### Crystals with the half-Heusler structure, computed band gap, mean nearest-neighbour distance and density

This table holds calculated band gap, mean nearest-neighbour distance and density for 13 crystals with the half-Heusler structure. The calculations used rSCAN as implemented in GPAW.

```
crystal  band gap (eV)  mean nearest-neighbour distance (Å)  density (g/cm³)
NiReP            0.000                                2.370             11.2
VFeBi            0.621                                2.552             10.2
HfRhP            1.211                                2.571              9.9
ScPtSb           0.717                                2.751              9.4
ZnAlPt           0.000                                2.554              9.3
ScAuSn           0.215                                2.801              8.9
ZnAlAu           0.000                                2.606              8.8
NbFeSb           0.730                                2.563              8.7
ScPdSb           0.336                                2.746              7.1
ScNiSb           0.359                                2.629              6.7
TiNiSi           0.879                                2.398              5.3
LiAlSi           0.314                                2.562              2.0
NaLiS            3.666                                2.675              1.7
```

The density and the mean nearest-neighbour distance show no consistent connection here. ScAuSn has the largest mean nearest-neighbour distance in the table (2.801 Å), and NiReP has the smallest mean nearest-neighbour distance (2.370 Å).